This table holds Young's modulus and Debye temperature for 15 crystals that contain titanium. The values come from PET-OMAD-S calculations in UPET. No calculation enters the mean atomic mass, which follows from the formula.

| crystal | Young's modulus (GPa) | mean atomic mass (u) | elastic Debye temperature (K) |
|---|---|---|---|
| LiTi2N3 (Cmcm) | 183.55 | 24.12 | 663.46 |
| Ti3NbN4 (Cmmm) | 374.65 | 36.57 | 753.63 |
| ZrTi4Nb3N8 (R3m) | 362.10 | 42.09 | 694.42 |
| TiVW2O8 (Cmm2) | 299.58 | 49.54 | 582.34 |
| TiNb7N8 (Cmmm) | 351.77 | 50.64 | 621.52 |
| K2TiAs2 (Ibam) | 24.93 | 55.18 | 189.40 |
| HfTi3CN (Amm2) | 304.12 | 58.02 | 575.35 |
| ZrHfTi2Si2Ge2 (Pm) | 201.65 | 70.86 | 435.50 |
| Ti2TaVMo2 (Pmma) | 140.91 | 86.59 | 319.04 |
| TiAl2WSn2 (Cc) | 116.84 | 87.18 | 305.35 |
| Ti2TaNbRu4 (P4/mmm) | 198.64 | 96.73 | 354.71 |
| TiTa4Ru5 (P4/mmm) | 204.50 | 127.70 | 313.91 |
| TiRu5W4 (P4/mmm) | 302.56 | 128.86 | 380.35 |
| Zr2TiOs3 (P-3m1) | 251.66 | 133.50 | 349.38 |
| Ti2W5 (Fmmm) | 205.34 | 144.99 | 297.76 |

Ti3NbN4 has the highest Debye temperature in the table (753.63 K), and K2TiAs2 has the lowest (189.40 K). As a rule, a higher Debye temperature goes with a lower mean atomic mass in this table. One exception: TiRu5W4 has a higher Debye temperature than K2TiAs2 (380.35 K against 189.40 K), while its mean atomic mass is higher (128.86 u against 55.18 u).